For 9 crystals of space group C2/m that contain oxygen, the table lists effective hole mass and mean nearest-neighbour distance. These are calculated values, obtained with PBEsol in CP2K 2026.2.

```
crystal     hole mass (mₑ)  mean nearest-neighbour distance (Å)
Cd2P2O7              1.444                               1.6723
MgAs2O6              3.038                               1.7517
Sn2SO5               1.329                               1.7947
SiGeSn2O8            1.520                               1.8741
Ge3SnO8              1.377                               1.9261
La2LuAlO6            1.431                               2.0441
Ca2TaBiO6            0.614                               2.0882
TaPb2BiO6            0.476                               2.1361
Lu4HfSe4O4           0.409                               2.3311
```

The effective hole mass is largest for MgAs2O6, at 3.038 mₑ, and smallest for Lu4HfSe4O4, at 0.409 mₑ. If you compare two crystals, the one with the larger mean nearest-neighbour distance usually has the smaller effective hole mass. Take La2LuAlO6 and Sn2SO5, which do not fit: the mean nearest-neighbour distance of La2LuAlO6 is larger (2.0441 Å, against 1.7947 Å for Sn2SO5), whilst its effective hole mass is larger (1.431 mₑ, against 1.329 mₑ).